### Mean nearest-neighbour distance, band gap and density of crystals of two elements

For 11 crystals of two elements, the mean nearest-neighbour distance, band gap and density were calculated with vdW-DF-cx using SIESTA 5.4.2, and the results are collected in the table. No calculation was needed for the mean atomic mass, which followed from the formula.

```
crystal             mean atomic mass (u)  mean nearest-neighbour distance (Å)  band gap (eV)  density (g/cm³)
FeIr3 (Cu3Au type)                   158                                 2.68          0.000           19.358
NbRh3 (Cu3Au type)                   100                                 2.73          0.000           11.601
RuMo (P-3m1)                          99                                 2.67          0.000           11.225
CuPd (CsCl type)                      85                                 2.57          0.000           10.760
PtO2 (Pnnm)                           76                                 2.01          0.627           11.778
SnCl2 (CdI2 type)                     63                                 2.87          1.965            3.674
Sc2Ge (P6_3/mmc)                      54                                 2.81          0.000            4.669
ZrS2 (P4_2/nmc)                       52                                 2.55          0.712            4.230
Si5Sn (Imm2)                          43                                 2.41          0.318            3.159
Ge3N4 (I-43d)                         39                                 1.88          1.701            5.649
BN (wurtzite)                         12                                 1.57          5.234            3.444
```

On the whole, the mean atomic mass was lower where the band gap was larger, although the tendency was not strict. Against this tendency, SnCl2 had a larger band gap than Si5Sn (1.965 eV against 0.318 eV) but a mean atomic mass that was higher (63 u against 43 u).